**Substitution energy, change in volume per atom, density of states near the Fermi level and distance to the site's neighbours of point defects in crystals that contain mercury: calculated values**

For 6 point defects in crystals that contain mercury, I calculated the substitution energy, change in volume per atom, density of states near the Fermi level and distance to the site's neighbours with PBE in the unnamed plane-wave code. The results are in the table below.

```
crystal       crystal structure                                                              defect  substitution energy (eV)  change in volume (%)  DOS within 0.4 eV of the Fermi level (states/eV per atom)  mean distance to neighbours (Å)
Mn2HgSn                    Pmmm                                          Al-doped, cell of 32 atoms                     −0.58                  −1.7                                                       0.66                             2.86
LaHg2                    P6/mmm  Ca-doped, −3% biaxial strain in the (0001) plane, cell of 36 atoms                      0.00                   0.1                                                       0.79                             3.48
Cu3HgC                     R-3m                                          In-doped, cell of 35 atoms                     −0.04                   0.4                                                       0.30                             2.85
SrHg                  CsCl type                                          In-doped, cell of 32 atoms                      0.16                   0.4                                                       0.69                             3.51
Ba2Hg3Pd7O14               C2/m                                          Pt-doped, cell of 26 atoms                     −0.20                   0.7                                                       0.20                             1.99
GaHg2PtPb2                 R-3m                                          Ag-doped, cell of 24 atoms                      0.71                   1.5                                                       0.38                             3.02
```

The distance to the site's neighbours and the substitution energy tend to rise together: crystals with a larger distance to the site's neighbours mostly show a higher substitution energy. An exception can be seen in Al-doped Mn2HgSn, whose distance to the site's neighbours (2.86 Å) is larger than that of In-doped Cu3HgC (2.85 Å), while its substitution energy (−0.58 eV) is lower than that of In-doped Cu3HgC (−0.04 eV).

The defects are neutral, and their energies refer to atoms exchanged with the pure elements.